### Crystals of space group P3m1 that contain selenium: calculated mean nearest-neighbour distance, shear modulus and longitudinal speed of sound

Using LAMMPS at the Stillinger-Weber level, I obtained the mean nearest-neighbour distance, shear modulus and longitudinal speed of sound for 14 crystals of space group P3m1 that contain selenium, as tabulated below.

| crystal | mean nearest-neighbour distance (Å) | shear modulus (GPa) | longitudinal speed of sound (km/s) |
|---|---|---|---|
| Hg3Te2Se | 2.71 | 15.52 | 2.8 |
| Hg3TeSe2 | 2.66 | 16.52 | 2.9 |
| Cd3Hg3Te4Se2 | 2.71 | 19.22 | 3.2 |
| Cd3HgTe2Se2 | 2.67 | 22.25 | 3.5 |
| Cd2TeSe | 2.67 | 24.31 | 3.7 |
| Zn4Hg2SeS5 | 2.39 | 25.28 | 4.5 |
| Zn4Te3Se | 2.57 | 25.83 | 4.2 |
| Zn6TeSe5 | 2.47 | 31.01 | 4.6 |
| Cd2HgSeS2 | 2.54 | 31.94 | 4.1 |
| Zn3Cd3Se5S | 2.48 | 32.42 | 4.4 |
| ZnCd5Se4S2 | 2.53 | 33.59 | 4.4 |
| Cd4SeS3 | 2.53 | 38.64 | 4.7 |
| Cd6SeS5 | 2.53 | 39.60 | 4.7 |
| ZnCd3SeS3 | 2.47 | 39.90 | 4.9 |

I observe a tendency for the longitudinal speed of sound to increase along with the shear modulus, with some exceptions. An exception is found for Cd2HgSeS2 and Zn4Hg2SeS5: the shear modulus of Cd2HgSeS2 is higher (31.94 GPa against 25.28 GPa), yet its longitudinal speed of sound is lower (4.1 km/s against 4.5 km/s). At the upper end of the longitudinal speed of sound values lies ZnCd3SeS3 with 4.9 km/s. At the lower end lies Hg3Te2Se with 2.8 km/s. Averaged over the 7 crystals that contain sulfur, the longitudinal speed of sound is 4.5 km/s. The remaining crystals average 3.6 km/s.